**Calculated transverse speed of sound and mean nearest-neighbour distance for crystals that contain gold**

This covers 10 crystals that contain gold. The transverse speed of sound and mean nearest-neighbour distance in the table were all obtained from PET-OMAD-S calculations in UPET 0.3.1.

```
crystal	transverse speed of sound (km/s)	mean nearest-neighbour distance (Å)
GaAuBi2 (P4/mmm)	0.8	3.1572
Li2Cd4AuPt (R3m)	1.3	2.7446
AgAuHgSiTe4 (I-4)	1.4	2.6342
In2Au2Te3S (C2)	1.4	2.5467
GaAuPdSb (P3m1)	1.5	2.6630
YAu2 (I4/mmm)	1.8	2.9761
Y2AgAu (Heusler)	1.9	3.0822
Y3CuAu2 (P-3m1)	1.9	2.9936
Cu3AuSn4 (P-6m2)	1.9	2.6045
Sc3AuRh2 (P-3m1)	2.0	2.7633
```

Sc3AuRh2 has the highest transverse speed of sound in the table (2.0 km/s), and GaAuBi2 has the lowest transverse speed of sound (0.8 km/s). As far as this table goes, the mean nearest-neighbour distance doesn't follow the transverse speed of sound in any consistent way. Averaged over the 3 crystals that contain yttrium, the transverse speed of sound is 1.9 km/s, compared with 1.5 km/s for the others.